**Calculated maximum gap near the Fermi level and maximum shift of a host atom for fluorine interstitials**

Below are 7 fluorine interstitials with their maximum gap near the Fermi level and maximum shift of a host atom, each calculated with PBEsol using the unnamed plane-wave code.

```
crystal	crystal structure	defect	max. gap near the Fermi level (eV)	max. shift of a host atom (Å)
HfSiC2	R3m	F interstitial, cell of 29 atoms	1.26	0.091
SiC	wurtzite	F interstitial, cell of 49 atoms	2.16	0.098
MgZn4SeS4	R3m	F interstitial, cell of 31 atoms	1.92	0.306
SnO2	P4_2/mnm	F interstitial, cell of 25 atoms	0.51	0.364
MgZnO2	P4/mmm	F interstitial, cell of 33 atoms	1.15	0.932
K3Ta2NbO9	P4/mmm	F interstitial, cell of 31 atoms	1.07	1.207
Ge3SnTe2Se2	P1	F interstitial, cell of 33 atoms	0.25	1.554
```

Where the maximum shift of a host atom is larger, the maximum gap near the Fermi level is mostly smaller. The F interstitial in SiC runs against this: its maximum shift of a host atom is larger than that of the F interstitial in HfSiC2 (0.098 Å against 0.091 Å), but its maximum gap near the Fermi level is larger (2.16 eV against 1.26 eV). The maximum gap near the Fermi level is largest for the F interstitial in SiC (2.16 eV) and smallest for the F interstitial in Ge3SnTe2Se2 (0.25 eV).